## Crystals that contain carbon: density and Poisson's ratio

For 14 crystals that contain carbon we calculated the density and Poisson's ratio with HSE06, running the unnamed code, and the results are summarised below.

```
crystal    structure  density (g/cm³)  Poisson's ratio
MoC        NiAs type              8.8             0.25
HfMoSi2C4       P3m1              6.5             0.42
YScCO         P6_3mc              4.4             0.29
ZrC        rock salt              6.6             0.19
Gd2C            R-3m              7.5             0.27
Hf3C2N        I4/mmm             13.0             0.18
HfNb3CN3       Pm-3m              9.7             0.27
HfTi2C3         Immm              7.9             0.20
Ta3MoC4         Pmmm             13.2             0.23
Ti3AlC         Pm-3m              4.3             0.22
MgBe7C4        P-43m              2.5             0.18
Ti7NbC4          R3m              5.0             0.30
Ti7TaC4          R3m              5.9             0.30
Zr3VC4          Cmmm              6.6             0.20
```

Ta3MoC4 has the highest density in the table (13.2 g/cm³), and MgBe7C4 the lowest density (2.5 g/cm³). The values give no clear sign that Poisson's ratio and density are connected in this set. The 3 crystals that contain molybdenum have a mean density of 9.5 g/cm³, against 6.7 g/cm³ for the rest.

Whether each of these crystals can actually be made is not something these calculations show. Some exist only on paper.